The values in the following table are isotopically pure lattice thermal conductivity at 300 K and maximum zone-centre phonon frequency without LO shift for 12 crystals that contain sulfur, all computed with PBEsol in the unnamed plane-wave code.

\begin{tabular}{lrrr}
\hline
crystal & structure & lattice thermal conductivity at 300 K, single isotopes (W/(m K)) & max. phonon at Γ, no LO shift (cm⁻¹) \\
\hline
MgZn3SeS3 & P3m1 & 13.1 & 376.12 \\
Cu2SnS3 & Imm2 & 9.1 & 340.54 \\
ZnCd5S6 & P3m1 & 8.5 & 321.06 \\
Zn5Cd2Te6S & R3m & 1.8 & 304.04 \\
Zn3Se2S & P3m1 & 14.2 & 327.97 \\
Zn6SeS5 & P3m1 & 19.8 & 335.92 \\
Mg2SeS & I-42d & 10.8 & 331.45 \\
ZrS2 & Fd-3m & 4.9 & 327.51 \\
Zn4SeS3 & Pmm2 & 20.6 & 327.68 \\
Zn3Te2S & P3m1 & 7.9 & 300.74 \\
Cd3HgS4 & P3m1 & 3.8 & 293.25 \\
Hg3Se2S & P3m1 & 0.7 & 264.74 \\
\hline
\end{tabular}

Crystals with a higher maximum zone-centre phonon frequency without LO shift tend to have a higher isotopically pure lattice thermal conductivity at 300 K as well, though not in every case. The tendency does not hold for Cu2SnS3 and Zn4SeS3. Although Cu2SnS3 has the higher maximum zone-centre phonon frequency without LO shift, 340.54 cm⁻¹ compared with 327.68 cm⁻¹, its isotopically pure lattice thermal conductivity at 300 K of 9.1 W/(m K) is lower than the 20.6 W/(m K) of Zn4SeS3. With maximum zone-centre phonon frequencies without LO shift of 327.97 cm⁻¹ and 327.51 cm⁻¹, Zn3Se2S and ZrS2 are close in maximum zone-centre phonon frequency without LO shift, yet the isotopically pure lattice thermal conductivity at 300 K is 14.2 W/(m K) for Zn3Se2S and 4.9 W/(m K) for ZrS2.